## Table of maximum atomic spin moment and degree of spin polarisation near the Fermi level for crystals of space group Pm-3m

Below are the maximum atomic spin moment and degree of spin polarisation near the Fermi level of 13 crystals of space group Pm-3m. They were calculated, not measured. The method was PBEsol, and the program was Quantum ESPRESSO 7.5. Unlike the other columns, the mean atomic mass is fixed by the formula.

| crystal | max. spin moment of an atom (μB) | degree of spin polarisation (%) | mean atomic mass (u) |
|---|---|---|---|
| Mn3InN | 0.996 | 29.2 | 59 |
| Co3PbN | 0.942 | 21.3 | 80 |
| GaFe3N | 1.582 | 13.1 | 50 |
| Li3IrN | 0.918 | 54.7 | 45 |
| Mn3AlN | 0.851 | 27.9 | 41 |
| Mn3SnN | 0.796 | 25.1 | 60 |
| Fe4N | 2.680 | 33.5 | 47 |
| AlFe3B | 1.359 | 71.0 | 41 |
| AlFe3H | 1.876 | 83.6 | 39 |
| GaFe3B | 1.387 | 71.0 | 50 |
| MnFe3N | 3.512 | 14.1 | 47 |
| Fe3PdN | 2.351 | 62.6 | 58 |
| Zr3CrN4 | 2.653 | 9.0 | 48 |

The mean atomic masses and the maximum atomic spin moments of these crystals appear unrelated. The 7 crystals that contain iron have a mean maximum atomic spin moment of 2.107 μB. The others have a mean of 1.193 μB. Mn3InN and Fe3PdN have nearly the same mean atomic mass, 59 u and 58 u. Their maximum atomic spin moments differ clearly, 0.996 μB against 2.351 μB.